Here 14 crystals that contain niobium are set side by side by their density and volume per atom. Every value was computed with AM05 using VASP.

| crystal | structure | density (g/cm³) | volume per atom (Å³) |
|---|---|---|---|
| KNbO3 | cubic perovskite | 4.71 | 12.699 |
| NbSiC2 | P6_3mc | 4.96 | 12.133 |
| Li2TaNbO6 | R3 | 5.95 | 10.710 |
| Ti2NbGe6 | C222 | 7.38 | 15.618 |
| NbN | Cm | 7.50 | 11.831 |
| TaNbMo2P4 | P3m1 | 8.32 | 14.704 |
| Nb6GaSn | Pm-3 | 8.78 | 17.629 |
| NbSnPb2O6 | P4/mmm | 8.81 | 13.604 |
| NbMo2N3 | P-3m1 | 8.96 | 10.099 |
| TaNb2C3 | P-3m1 | 10.09 | 11.051 |
| TaNb2CN2 | Amm2 | 10.33 | 10.903 |
| HfNbC2 | P4/mmm | 10.67 | 11.497 |
| HfTa2NbGa2Co6 | P3m1 | 12.06 | 12.926 |
| NbW2Mo | P2/m | 14.57 | 15.857 |

In this set of crystals, the density does not appear to depend in any clear way on the volume per atom. Density follows directly from two numbers: the mean atomic mass divided by the volume per atom. With the mass in u and the volume in Å³, multiplying by 1.6605 gives the result in g/cm³. A near tie in volume per atom (15.618 Å³ for Ti2NbGe6, 15.857 Å³ for NbW2Mo) does not carry over to the density, which is 7.38 g/cm³ for Ti2NbGe6 and 14.57 g/cm³ for NbW2Mo.